Each row of the table is one of 10 crystals that contain fluorine. The columns hold volume per atom and band gap, and these were computed in VASP with PBE.

| crystal | volume per atom (Å³) | band gap (eV) |
|---|---|---|
| Bi4F (P-43m) | 29.71 | 0.00 |
| Sn2F (Pn-3m) | 26.75 | 0.00 |
| Lu2SiF3 (I4/mmm) | 21.17 | 0.00 |
| La2SiF (P4/nmm) | 31.41 | 0.00 |
| Zr3Si2F (P6/mmm) | 23.45 | 0.00 |
| InAgF2 (P-3m1) | 18.39 | 0.26 |
| SiF2 (P4/nmm) | 18.48 | 2.29 |
| CdTeF6 (Fm-3m) | 20.48 | 2.73 |
| PbF2 (rutile) | 21.18 | 3.78 |
| Na6H5F (P4/mmm) | 13.87 | 3.87 |

On the whole, a larger volume per atom goes with a smaller band gap in this table. A few crystals may not follow this. The tendency does not hold everywhere. Take PbF2 and InAgF2. The volume per atom of PbF2 is 21.18 Å³ and that of InAgF2 is 18.39 Å³, so PbF2 has the larger volume per atom. Even so, the band gap of PbF2 is larger than that of InAgF2, 3.78 eV compared with 0.26 eV. Lu2SiF3 and PbF2 have nearly the same volume per atom, 21.17 Å³ and 21.18 Å³. Their values of band gap, however, differ clearly: 0.00 eV against 3.78 eV.

We should expect the volumes from PBE to be slightly larger than measured. As a result, the densities are slightly too low.